### Surface energy and band gap of films with (11-20) faces

The table lists the surface energy and band gap of 14 films with (11-20) faces, calculated with PBEsol in Quantum ESPRESSO 7.5.

\begin{tabular}{lrrrr}
\hline
crystal & crystal structure & film & surface energy (J/m²) & band gap (eV) \\
\hline
Cs2BrCl(11-20) & R-3m & 10.0 Å & 0.18 & 4.03 \\
ZnTe(11-20) & wurtzite & 8.5 Å & 0.29 & 2.13 \\
BaPbS2(11-20) & R-3m & 8.7 Å & 0.46 & 1.94 \\
YAl2InN4(11-20) & R3m & 7.8 Å & 1.76 & 0.82 \\
Ga2InP3(11-20) & P3m1 & 5.9 Å & 0.80 & 0.44 \\
Ag3Au(11-20) & R-3m & 4.3 Å & 1.24 & 0.00 \\
TaAs(11-20) & WC type & 8.4 Å & 2.24 & 0.00 \\
Ga2CO(11-20) & P3m1 & 5.0 Å & 1.35 & 0.00 \\
TaSiC2(11-20) & P6\_3mc & 6.4 Å & 2.06 & 0.00 \\
V2SiS2N2(11-20) & P-6m2 & 4.5 Å & 1.83 & 0.00 \\
CoPdO2(11-20) & R-3m & 5.6 Å & 1.78 & 0.00 \\
NbSiGeC(11-20) & P3m1 & 3.7 Å & 1.39 & 0.00 \\
MnAsO3(11-20) & R3m & 8.2 Å & 0.62 & 0.00 \\
AgRu(11-20) & WC type & 5.4 Å & 1.62 & 0.00 \\
\hline
\end{tabular}

A tendency is seen for the band gap to be smaller where the surface energy is higher. One deviation is found for YAl2InN4(11-20) and MnAsO3(11-20). The surface energy is 1.76 J/m² for YAl2InN4(11-20) and 0.62 J/m² for MnAsO3(11-20), while the band gap is 0.82 eV and 0.00 eV, so the band gap of YAl2InN4(11-20) is larger despite its higher surface energy. Of all entries, TaAs(11-20) has the highest surface energy, at 2.24 J/m², and Cs2BrCl(11-20) the lowest, at 0.18 J/m². The average surface energy differs between the 3 crystals that contain silicon (1.76 J/m²) and the rest of the table (1.12 J/m²).